For 12 crystals that contain iron, the table gives the net spin moment per atom and Fermi velocity as calculated with WC in FLEUR. The structures used here are those relaxed with PBE. The mean atomic mass comes from the formula alone, not from the calculations.

<table>
<tr><th>crystal</th><th>structure</th><th>net moment per atom (μB)</th><th>mean Fermi velocity (×10⁵ m/s)</th><th>mean atomic mass (u)</th></tr>
<tr><td>Fe2CoNi</td><td>Cm</td><td>1.8</td><td>2.60</td><td>57.3</td></tr>
<tr><td>Mn2FeIr</td><td>Heusler</td><td>1.8</td><td>3.08</td><td>89.5</td></tr>
<tr><td>FeRu</td><td>Cmmm</td><td>1.6</td><td>3.63</td><td>78.5</td></tr>
<tr><td>Fe3Ge</td><td>Cu3Au type</td><td>1.6</td><td>2.48</td><td>60.0</td></tr>
<tr><td>FeNi</td><td>P4/nmm</td><td>1.5</td><td>3.04</td><td>57.3</td></tr>
<tr><td>GaFe2Co</td><td>Heusler</td><td>1.5</td><td>2.74</td><td>60.1</td></tr>
<tr><td>FeCo2Si</td><td>Heusler</td><td>1.3</td><td>2.64</td><td>50.4</td></tr>
<tr><td>Fe3Si</td><td>Fm-3m</td><td>1.2</td><td>2.33</td><td>48.9</td></tr>
<tr><td>FeNi2Pt</td><td>R-3m</td><td>1.1</td><td>3.25</td><td>92.1</td></tr>
<tr><td>FePt3</td><td>Cu3Au type</td><td>1.0</td><td>2.97</td><td>160.3</td></tr>
<tr><td>FeS</td><td>P4/nmm</td><td>0.7</td><td>2.84</td><td>44.0</td></tr>
<tr><td>TiFe2Mo</td><td>P4/mmm</td><td>0.5</td><td>2.95</td><td>63.9</td></tr>
</table>

Highest value of Fermi velocity: FeRu, 3.63 ×10⁵ m/s. Lowest value: Fe3Si, 2.33 ×10⁵ m/s. In most cases, a crystal whose Fermi velocity is higher also has a higher mean atomic mass. Compare FeS with Fe3Ge: the Fermi velocity is 2.84 ×10⁵ m/s and 2.48 ×10⁵ m/s, so FeS has the higher Fermi velocity. The mean atomic mass of FeS (44.0 u) is nevertheless lower than that of Fe3Ge (60.0 u). The Fermi velocity is almost equal for FePt3 and TiFe2Mo, at 2.97 ×10⁵ m/s and 2.95 ×10⁵ m/s. Their mean atomic mass differs clearly: 160.3 u against 63.9 u.